Using UPET with PET-OMat-S+D3(BJ), the defect formation energy, outward shift of the neighbours and maximum shift of a host atom were calculated for 19 point defects in crystals that contain bismuth, and the results are gathered in the table.

| crystal | crystal structure | defect | defect formation energy (eV) | mean outward shift of neighbours (Å) | max. shift of a host atom (Å) |
|---|---|---|---|---|---|
| Bi4Se3 | R-3m | Se-on-Bi antisite (next to 3 Bi and 3 Se), cell of 28 atoms | -0.9 | 0.01 | 0.050 |
| Y4Bi3Sb | Pm-3m | Sb-on-Bi antisite, cell of 32 atoms | -0.6 | -0.03 | 0.033 |
| CuBiSeO | P4/nmm | Cu vacancy, cell of 31 atoms | 0.2 | -0.03 | 0.059 |
| Bi2Sb2Te3S3 | R3m | Te-on-S antisite (site 3 of 3), cell of 30 atoms | 0.4 | 0.11 | 0.117 |
| BiSb5Te6Se3 | Cm | Bi-on-Te antisite (site 3 of 6), cell of 30 atoms | 0.4 | -0.10 | 0.141 |
| Bi4Te2Se | R-3m | Bi-on-Te antisite, cell of 28 atoms | 0.4 | -0.06 | 0.133 |
| Bi3SbTe6 | – | Te-on-Bi antisite (site 3 of 3), sheet, cell of 20 atoms | 1.1 | -0.07 | 0.089 |
| InBi2SbTe6 | – | Te vacancy (next to 2 Bi and 1 In), sheet, cell of 19 atoms | 1.2 | 0.04 | 0.352 |
| BiSb3Te5S | Cm | Te vacancy (site 3 of 5), cell of 29 atoms | 1.3 | -0.15 | 0.170 |
| BiSb3Te3S3 | – | S vacancy (next to 1 Bi and 2 Sb), sheet, cell of 19 atoms | 1.3 | -0.02 | 0.138 |
| BiSbS3 | P2_1/m | S-on-Sb antisite, cell of 30 atoms | 1.3 | 0.05 | 0.466 |
| Bi5SbTe6 | P3m1 | Bi vacancy (site 2 of 5), cell of 35 atoms | 1.3 | -0.03 | 0.164 |
| SnBi2Sb2Te7 | P-3m1 | Bi vacancy, cell of 35 atoms | 1.4 | -0.03 | 0.200 |
| AlInBiSb | R3m | In-on-Sb antisite, cell of 28 atoms | 1.5 | -0.02 | 0.096 |
| Bi2SbTe3 | P3m1 | Te vacancy (site 4 of 6), cell of 35 atoms | 1.5 | -0.21 | 0.213 |
| Bi3TeSe2 | P3m1 | Bi vacancy (site 6 of 6), cell of 35 atoms | 1.6 | 0.09 | 0.190 |
| GeSnBi4Te4Se4 | – | Se vacancy (site 1 of 4), sheet, cell of 27 atoms | 1.6 | -0.23 | 0.418 |
| BiSb3Te4S2 | R3m | Te vacancy (site 4 of 4), cell of 29 atoms | 1.8 | -0.16 | 0.448 |
| Bi2Te3 | – | Bi vacancy, sheet, cell of 34 atoms | 2.4 | -0.19 | 0.324 |

- Of all entries, the Bi vacancy in Bi2Te3 shows the highest defect formation energy, 2.4 eV, and the Se-on-Bi antisite in Bi4Se3 the lowest, -0.9 eV.
- The defect formation energy and the maximum shift of a host atom tend to rise together, with a higher defect formation energy generally accompanied by a larger maximum shift of a host atom.
- The In-on-Sb antisite in AlInBiSb does not fit this tendency: its defect formation energy is higher than that of the Te vacancy in InBi2SbTe6 (1.5 eV against 1.2 eV), yet its maximum shift of a host atom is smaller (0.096 Å against 0.352 Å).
- On average, the defect formation energy comes to 1.3 eV for the 14 crystals that contain tellurium and to 0.3 eV for the others.

Each defect is treated as neutral, and its energy is for atoms exchanged with the pure elements.